Below are 9 crystals that contain aluminium. For each, the table gives net spin moment per atom and minimum optical phonon frequency, calculated with PBEsol in the unnamed code.

```
crystal       structure  net moment per atom (μB)  min. optical phonon at Γ (cm⁻¹)
CeAl4            I4/mmm                      0.13                              114
Ti4Al3CoCu8      P4/mmm                      0.22                               50
Li2VAlO4           Pmmn                      0.25                              101
Mn3AlCo4          Im-3m                      1.50                              169
Mn3AlIr4          Im-3m                      1.49                              101
AlFe3        Cu3Au type                      1.68                              230
VAlCo2          Heusler                      0.50                              228
Ti4Al3Ru          Im-3m                      0.17                              −52
Al6Co3PtRu2      P4/mmm                      0.03                               65
```

At the top of the range is AlFe3, with the largest net spin moment per atom: 1.68 μB. At the bottom is Al6Co3PtRu2, with 0.03 μB. As a rule, a larger net spin moment per atom goes with a higher minimum optical phonon frequency. Some crystals may not follow it. Ti4Al3CoCu8 goes against this. Its net spin moment per atom is larger than that of CeAl4, 0.22 μB against 0.13 μB. Yet its minimum optical phonon frequency is lower: 50 cm⁻¹ against 114 cm⁻¹.

A minus sign marks an imaginary phonon frequency in this table. Such a mode shows that the structure is not stable in this form. Calculations of this kind do not show whether all of these crystals can be made. Some exist only on paper.